**Computed mean nearest-neighbour distance and elastic constant C33 of crystals of space group R3m**

The table below contains 8 crystals of space group R3m. For each of them it gives the mean nearest-neighbour distance and elastic constant C33, which were calculated with PBE using VASP.

| crystal | mean nearest-neighbour distance (Å) | C33 (GPa) |
|---|---|---|
| SrMgTeSe | 2.975 | 76 |
| Sb7As | 2.852 | 34 |
| Cd2TeSe | 2.732 | 67 |
| Al4InP5 | 2.395 | 154 |
| InBSbAs | 2.323 | 152 |
| ZnBe3Se3S | 2.221 | 151 |
| Ga2CS | 2.085 | 101 |
| InAlN2 | 1.965 | 329 |

Looking at the elastic constant C33 and the mean nearest-neighbour distance side by side, one tends to fall as the other rises. Not every pair follows the trend. Al4InP5, whose elastic constant C33 is higher than that of Ga2CS (154 GPa versus 101 GPa), has a mean nearest-neighbour distance of 2.395 Å, which is larger than the 2.085 Å found for Ga2CS.